**Degree of spin polarisation near the Fermi level, net spin moment per atom and density of states near the Fermi level of crystals of space group Cmmm that contain iridium: calculated values**

The table lists the calculated degree of spin polarisation near the Fermi level, net spin moment per atom and density of states near the Fermi level of 6 crystals of space group Cmmm that contain iridium, obtained at the PBEsol level with VASP. No calculation was needed for the mean atomic mass, which followed from each formula.

\begin{tabular}{lrrrr}
\hline
crystal & degree of spin polarisation (\%) & net moment per atom (μB) & DOS within 0.2 eV of the Fermi level (states/eV per atom) & mean atomic mass (u) \\
\hline
Fe2CoIr & 12.34 & 1.8 & 0.9 & 90.71 \\
Co5Ir & 29.20 & 1.3 & 1.4 & 81.15 \\
Co3Ir & 29.24 & 1.2 & 1.4 & 92.25 \\
MnIr5 & 25.36 & 0.3 & 0.8 & 169.34 \\
FeIr2Sn3 & 63.61 & 0.3 & 0.9 & 132.74 \\
Al4CoPtIr2 & 1.92 & 0.1 & 0.4 & 93.30 \\
\hline
\end{tabular}

Broadly, the crystals with the larger net spin moments per atom were those with the lower mean atomic masses. The tendency did not hold for MnIr5 and Al4CoPtIr2. Although MnIr5 had the larger net spin moment per atom, 0.3 μB against 0.1 μB, its mean atomic mass was higher (169.34 u against 93.30 u). The net spin moment per atom ranged from 0.1 μB for Al4CoPtIr2 to 1.8 μB for Fe2CoIr.